We calculated the density of states near the Fermi level, mean nearest-neighbour distance and energy above the bulk of 7 single layers with r2SCAN+rVV10 in the unnamed plane-wave code and give the results in the table.

```json
[
  {"crystal": "Ti2TaSe6", "DOS within 0.2 eV of the Fermi level (states/eV per atom)": 0.420, "mean nearest-neighbour distance (Å)": 2.5535, "energy above the bulk (J/m²)": 0.353},
  {"crystal": "TiPdMoS6", "DOS within 0.2 eV of the Fermi level (states/eV per atom)": 0.227, "mean nearest-neighbour distance (Å)": 2.3790, "energy above the bulk (J/m²)": 0.424},
  {"crystal": "TaWMoS6", "DOS within 0.2 eV of the Fermi level (states/eV per atom)": 0.284, "mean nearest-neighbour distance (Å)": 2.4114, "energy above the bulk (J/m²)": 0.390},
  {"crystal": "ReWTeS3", "DOS within 0.2 eV of the Fermi level (states/eV per atom)": 0.421, "mean nearest-neighbour distance (Å)": 2.4349, "energy above the bulk (J/m²)": 0.371},
  {"crystal": "TaSn2SeS5", "DOS within 0.2 eV of the Fermi level (states/eV per atom)": 0.204, "mean nearest-neighbour distance (Å)": 2.4878, "energy above the bulk (J/m²)": 0.263},
  {"crystal": "ScNb2InSe4S4", "DOS within 0.2 eV of the Fermi level (states/eV per atom)": 0.133, "mean nearest-neighbour distance (Å)": 2.4960, "energy above the bulk (J/m²)": 0.315},
  {"crystal": "FeS", "DOS within 0.2 eV of the Fermi level (states/eV per atom)": 0.434, "mean nearest-neighbour distance (Å)": 2.1473, "energy above the bulk (J/m²)": 0.401}
]
```

No crystal here has a mean nearest-neighbour distance above that of Ti2TaSe6, which is 2.5535 Å, and none has one below that of FeS, which is 2.1473 Å. On the whole, the mean nearest-neighbour distance falls as the energy above the bulk rises: where the energy above the bulk is higher, the mean nearest-neighbour distance tends to be smaller. One case against the tendency: Ti2TaSe6 has an energy above the bulk of 0.353 J/m² and TaSn2SeS5 one of 0.263 J/m², but the mean nearest-neighbour distance of Ti2TaSe6 (2.5535 Å) is larger than that of TaSn2SeS5 (2.4878 Å).